**Crystals of space group P-43m that contain arsenic, mean nearest-neighbour distance, elastic constant C12 and formation energy**

The following 14 crystals of space group P-43m that contain arsenic are listed with their mean nearest-neighbour distance, elastic constant C12 and formation energy, as calculated in UPET with PET-OMat-S.

```
crystal,mean nearest-neighbour distance (Å),C12 (GPa),formation energy (eV/atom)
Y3ZnTlAs4,2.7382,28.8,-0.7654
Ga4SbAs3,2.5311,37.5,-0.2614
GaIn3As4,2.5827,38.9,-0.2465
In4AsP3,2.5979,42.1,-0.2276
Mg3Fe3As4,2.4495,42.6,-0.1045
Al4SbAs3,2.5233,45.5,-0.3722
Al4As3P,2.4348,51.9,-0.5128
Al3BAs4,2.2837,52.3,-0.2412
Mg3Cu3As4,2.5187,52.6,-0.1414
Cu3AsSe4,2.4158,56.3,-0.1495
Zr4Co4Sb3As,2.6033,66.5,-0.7681
Mg3Pt3As4,2.5738,68.7,-0.3125
Fe4As,2.2619,132.1,0.7066
B3AsN4,1.6944,155.7,0.0434
```

Of the crystals listed, Fe4As has the highest formation energy and Zr4Co4Sb3As the lowest. The table shows a tendency toward a lower formation energy in crystals with a larger mean nearest-neighbour distance. Compare In4AsP3 and Al4As3P: mean nearest-neighbour distance 2.5979 Å against 2.4348 Å, formation energy −0.2276 eV/atom against −0.5128 eV/atom. Here the larger mean nearest-neighbour distance comes with a formation energy that is higher. Similar mean nearest-neighbour distance, different formation energy: Al3BAs4 (2.2837 Å, −0.2412 eV/atom) and Fe4As (2.2619 Å, 0.7066 eV/atom).